Results: change in volume per atom and distance to the site's neighbours of erbium-doped crystals

This page collects the change in volume per atom and distance to the site's neighbours of 6 erbium-doped crystals, as calculated with MACE-MPA-0 in MACE 0.3.16.

| crystal | crystal structure | defect | change in volume (%) | mean distance to neighbours (Å) |
|---|---|---|---|---|
| TiSi2O6 | C2 | Er-doped, cell of 36 atoms | -0.14 | 2.0921 |
| GaN | wurtzite | Er-doped, cell of 36 atoms | 1.94 | 2.1738 |
| Al2O3 | R-3c | Er-doped, cell of 40 atoms | 3.70 | 2.1740 |
| Al3GaO6 | R3 | Er-doped, cell of 40 atoms | 3.32 | 2.1895 |
| YB6 | Pm-3m | Er-doped, cell of 28 atoms | -0.40 | 3.0167 |
| PbTe | rock salt | Er-doped, cell of 32 atoms | -0.12 | 3.1379 |

In this set, Er-doped YB6 has the smallest change in volume per atom, at -0.40 %, and Er-doped Al2O3 the largest change in volume per atom, at 3.70 %. Across these crystals, the distance to the site's neighbours and the change in volume per atom do not appear to be related in any obvious way. The distance to the site's neighbours of Er-doped GaN and of Er-doped Al2O3 is nearly identical, at 2.1738 Å and 2.1740 Å, yet the change in volume per atom is 1.94 % for Er-doped GaN and 3.70 % for Er-doped Al2O3.